Consider the following 8 crystals of three elements. Their densities of states near the Fermi level were calculated using VASP at the r2SCAN+rVV10 level, and the results are given in the table. It should be borne in mind that the atomic positions and cell shapes come from a prior relaxation with r2SCAN+D3(BJ). The mean atomic mass column is obtained from the formula alone, not from the computed results.

```
crystal,mean atomic mass (u),DOS within 0.2 eV of the Fermi level (states/eV per atom)
Zn3SiSe (P3m1),60.6,0.15
ZrSnTe4 (P-3m1),120.1,0.26
ZnHgSe2 (C2/m),106.0,0.35
NbSnS4 (P-3m1),56.6,0.37
HfNbS4 (P-3m1),66.6,0.37
VSb2S6 (R3),54.1,0.38
TaMoSe4 (Cm),98.8,0.51
TaInSe4 (P-6m2),101.9,0.77
```

Looking down the density of states near the Fermi level column, the values run from 0.15 states/eV per atom for Zn3SiSe up to 0.77 states/eV per atom for TaInSe4. The mean atomic mass does not follow the density of states near the Fermi level in any obvious way here.